Summary of band gap and effective hole mass for crystals of four elements

The table below lists the band gap and effective hole mass of 10 crystals of four elements, as calculated with HSE06 in VASP. Structural relaxation was carried out in advance with PBEsol, not with the method used for the values reported here. The values of mean atomic mass were taken from the formulas and are not outputs of the calculations.

| crystal | band gap (eV) | mean atomic mass (u) | hole mass (mₑ) |
|---|---|---|---|
| ZnCu2GeS4 (I-4) | 1.9 | 49 | 0.46 |
| ZnCu2SiS4 (I-4) | 3.0 | 44 | 0.94 |
| Cd4Te2SeS (Cm) | 1.4 | 102 | 0.36 |
| MgZn3Se2S2 (Cmm2) | 3.0 | 55 | 0.43 |
| Tl2HgSiTe4 (I-42m) | 0.7 | 143 | 0.38 |
| Zn3PbSe2S2 (Cmm2) | 1.5 | 78 | 0.72 |
| Zn3SnSe2S2 (Cmm2) | 1.0 | 67 | 0.64 |
| In2AgAuS4 (P222_1) | 0.8 | 83 | 0.30 |
| BaSrZr2O6 (R3m) | 4.9 | 50 | 1.28 |
| MgZnCd2Te4 (Cm) | 2.0 | 103 | 0.30 |

A mean effective hole mass of 0.35 mₑ is obtained for the 3 crystals that contain tellurium, against 0.68 mₑ for all others. The mean atomic mass tends to decrease as the effective hole mass increases. Crystals whose effective hole mass is larger mostly show a lower mean atomic mass. This does not hold for Tl2HgSiTe4 and In2AgAuS4. The effective hole mass is 0.38 mₑ for Tl2HgSiTe4 and 0.30 mₑ for In2AgAuS4, whereas the mean atomic mass is 143 u for Tl2HgSiTe4 and 83 u for In2AgAuS4, so that the mean atomic mass of Tl2HgSiTe4 is higher.

Not every crystal considered here is necessarily one that can be made. Calculations of this kind do not decide that, and some of the crystals exist only on paper.